We look at 13 crystals of space group R32. The table gives their formation energy and lattice parameter a. The values were calculated in SIESTA with revPBE. The mean atomic mass was worked out from the formula. It is not a result of the calculations.

| crystal | formation energy (eV/atom) | a (Å) | mean atomic mass (u) |
|---|---|---|---|
| Mg2Zn | −0.0097 | 5.3036 | 38.00 |
| ScGaO3 | −2.5054 | 5.2556 | 32.54 |
| CrFeO3 | −1.5576 | 5.0648 | 31.17 |
| LaYAl2O6 | −3.2660 | 5.3926 | 37.78 |
| Zn5Sn | 0.1471 | 4.7077 | 74.27 |
| VFeO3 | −1.7292 | 5.0811 | 30.96 |
| Zn5Pb | 0.2135 | 4.7653 | 89.02 |
| Ta2NbN3 | −1.2035 | 5.1360 | 82.80 |
| GaInO3 | −1.4801 | 5.4089 | 46.51 |
| AlGaO3 | −2.2158 | 4.9856 | 28.94 |
| Zn5Sb | 0.1713 | 4.5342 | 74.78 |
| Ta2WN3 | −0.8476 | 5.0914 | 97.96 |
| FeNiO3 | −0.9395 | 4.9876 | 32.51 |

- Sort the crystals by mean atomic mass. The formation energy then mostly grows as well. So a higher mean atomic mass tends to mean a higher formation energy.
- The trend has exceptions. One is LaYAl2O6. Its mean atomic mass is 37.78 u, above the 31.17 u of CrFeO3. But its formation energy, −3.2660 eV/atom, is lower than the −1.5576 eV/atom of CrFeO3.
- Compare Mg2Zn with LaYAl2O6. The mean atomic mass is almost equal, 38.00 u and 37.78 u. But the formation energy is −0.0097 eV/atom for Mg2Zn and −3.2660 eV/atom for LaYAl2O6.
- On average, the formation energy is 0.1305 eV/atom for the crystals that contain zinc, of which there are 4. It is −1.7494 eV/atom for the rest.
- Of all the crystals, Zn5Pb has the highest formation energy. It is 0.2135 eV/atom. At the other end stands LaYAl2O6, with −3.2660 eV/atom.